We start with 11 crystals of three elements. Their volume per atom and formation energy were calculated with SevenNet-0 in SevenNet, and the table shows the results. The mean atomic mass, by contrast, is not a result of the calculations. It can be found from the formula.

```
crystal	structure	volume per atom (Å³)	formation energy (eV/atom)	mean atomic mass (u)
Sr3EuSi8	R32	23.13	-0.3945	53.3
LaAl2Ga2	I4/mmm	20.61	-0.5095	66.5
LaNi2Si2	I4/mmm	16.33	-0.8064	62.5
TiSi2O6	C2	15.85	-2.9073	22.2
ScCuSi	P-62m	15.63	-0.6853	45.5
Al8Cu3Rh	C2	15.05	-0.3527	42.5
MgNiCu	P3m1	13.71	0.0688	48.8
Co3Cu5Ru2	P-6m2	12.11	0.0988	69.7
Zr2NbN3	P-3m1	11.90	-1.4654	52.9
ScTiC2	R-3m	11.45	-0.6274	29.2
ZrHf2O6	I4/mmm	11.05	-3.4424	60.5
```

There is no obvious tendency connecting volume per atom and formation energy in this table, so one cannot be used to guess the other.